## Films with (11-20) faces that contain arsenic compared by mean nearest-neighbour distance and surface energy

Below are 6 films with (11-20) faces that contain arsenic with their mean nearest-neighbour distance and surface energy, as calculated using UPET with PET-OMat-S.

```
crystal            crystal structure   film  mean nearest-neighbour distance (Å)  surface energy (J/m²)
AlGa2Sb2As(11-20)               P3m1  6.5 Å                                 2.58                    0.5
Al2SbAs(11-20)                  P3m1  6.3 Å                                 2.51                    0.5
GaAlAs2(11-20)                   R3m  6.0 Å                                 2.47                    0.7
Ga3AsP2(11-20)                  P3m1  7.8 Å                                 2.38                    0.6
AlBAs2(11-20)                    R3m  7.4 Å                                 2.17                    0.6
B3AsP2(11-20)                   P3m1  9.8 Å                                 1.95                    1.7
```

The largest mean nearest-neighbour distance in the table belongs to AlGa2Sb2As(11-20) (2.58 Å), the smallest to B3AsP2(11-20) (1.95 Å). Crystals with a higher surface energy mostly have a smaller mean nearest-neighbour distance, though not in every case. Compare GaAlAs2(11-20) with AlBAs2(11-20). The surface energy of GaAlAs2(11-20) is higher (0.7 J/m² against 0.6 J/m²), yet its mean nearest-neighbour distance (2.47 Å) is larger than that of AlBAs2(11-20) (2.17 Å).